## Formation energy, mean nearest-neighbour distance and density in a set of crystals that contain copper

Below you'll find formation energy, mean nearest-neighbour distance and density of 7 crystals that contain copper, as calculated with PBEsol in GPAW.

\begin{tabular}{lrrr}
\hline
crystal & formation energy (eV/atom) & mean nearest-neighbour distance (Å) & density (g/cm³) \\
\hline
ZnCu5BiAsP2 (Amm2) & 0.136 & 2.39 & 7.68 \\
Al5Cu (Amm2) & 0.015 & 2.72 & 3.58 \\
Cu8Si3Ge (I4mm) & -0.003 & 2.39 & 7.17 \\
Cu2HgGeTe3S (Cm) & -0.144 & 2.42 & 6.59 \\
NiCuGe2 (Pnnm) & -0.152 & 2.43 & 7.79 \\
NiCu2PbS4 (I-4) & -0.286 & 2.25 & 5.65 \\
Ga2Cu2Te3S (Pc) & -0.309 & 2.42 & 5.77 \\
\hline
\end{tabular}

In this table, formation energy and mean nearest-neighbour distance don't appear to be related in any clear way. The largest mean nearest-neighbour distance in the table belongs to Al5Cu at 2.72 Å, and the smallest to NiCu2PbS4 at 2.25 Å.

Some of the crystals listed exist only on paper, and calculations of this kind do not settle whether all of them can be made.